**Calculated mean nearest-neighbour distance and density for crystals of space group Imma**

We calculated mean nearest-neighbour distance and density for 11 crystals of space group Imma. The method was PET-OMat-S and the program was UPET. The results are collected in the table below.

```
crystal     mean nearest-neighbour distance (Å)  density (g/cm³)
CaLi2                                     3.069              1.1
SrFePt                                    2.838              9.6
TaNbV                                     2.746             10.6
CoPd                                      2.650             10.3
SiGe4                                     2.459              4.6
TaNbS5                                    2.352              4.1
ZrNbN2                                    2.257              7.6
ScAlGaInN4                                2.145              6.1
FeNiO2                                    2.136              6.1
CsNbWO6                                   2.097              5.7
Zn2SnO4                                   2.048              6.1
```

Knowing the density of a crystal here tells us little about its mean nearest-neighbour distance. The two are not clearly related. The mean nearest-neighbour distance is largest for CaLi2 (3.069 Å) and smallest for Zn2SnO4 (2.048 Å).